### Crystals of three elements: calculated density of states near the Fermi level and Fermi velocity

Here I report calculated density of states near the Fermi level and Fermi velocity for 8 crystals of three elements. All values come from r2SCAN+D4 calculations carried out in VASP. Before these calculations, I relaxed the crystal structures with a different method, PBEsol.

| crystal | DOS within 0.2 eV of the Fermi level (states/eV per atom) | mean Fermi velocity (×10⁵ m/s) |
|---|---|---|
| In2AsN (P3m1) | 0.159 | 3.883 |
| CuBiO2 (P4mm) | 0.174 | 5.275 |
| Li2TlCd (F-43m) | 0.243 | 11.452 |
| LiCdAg2 (Heusler) | 0.288 | 12.311 |
| In2SbN (P3m1) | 0.331 | 5.104 |
| AgSbS2 (Pmmm) | 0.514 | 5.498 |
| InAuSb2 (P3m1) | 0.519 | 6.679 |
| LaMgAg2 (Heusler) | 0.870 | 4.279 |

No consistent trend links the Fermi velocity to the density of states near the Fermi level among these crystals. The 3 crystals that contain silver have a mean density of states near the Fermi level of 0.557 states/eV per atom, against 0.285 states/eV per atom for the rest.